Calculated values (PBE, VASP 6.6.1) of the formation energy and net spin moment per atom are listed for 13 crystals that contain niobium. Mean atomic mass: taken from the formula, not from the calculations.

```
crystal      structure  formation energy (eV/atom)  mean atomic mass (u)  net moment per atom (μB)
NbCr3Be8          P3m1                      −0.189                  26.7                      0.00
Ti3NbO8           C222                      −2.954                  30.4                      0.03
Ti2NbVO8          Pmmm                      −2.754                  30.6                      0.14
Nb6Mn8Be15       Fm-3m                      −0.126                  39.0                      0.50
Nb4Cr2Si5         Ibam                      −0.523                  56.0                      0.06
NbGa3Ni12       P4/mmm                      −0.305                  62.9                      0.09
Nb3Cr2FeB        Fd-3m                      −0.068                  64.2                      0.18
Nb3Fe2CoB        Fd-3m                      −0.159                  65.7                      0.57
Ti2NbVSe8         Pmmm                      −0.785                  72.6                      0.11
Ta6NbMn6C8        P6/m                       0.014                  76.4                      0.29
HfNb2Ga6Fe3       Immm                      −0.316                  79.2                      0.40
Nb4CrGe         P4/mcc                      −0.062                  82.7                      0.00
Nb3Co2Rh3         Pbam                      −0.258                  88.2                      0.10
```

The 3 crystals that contain iron have a mean net spin moment per atom of 0.38 μB, the others one of 0.13 μB. Net spin moment per atom and formation energy appear unrelated in these data.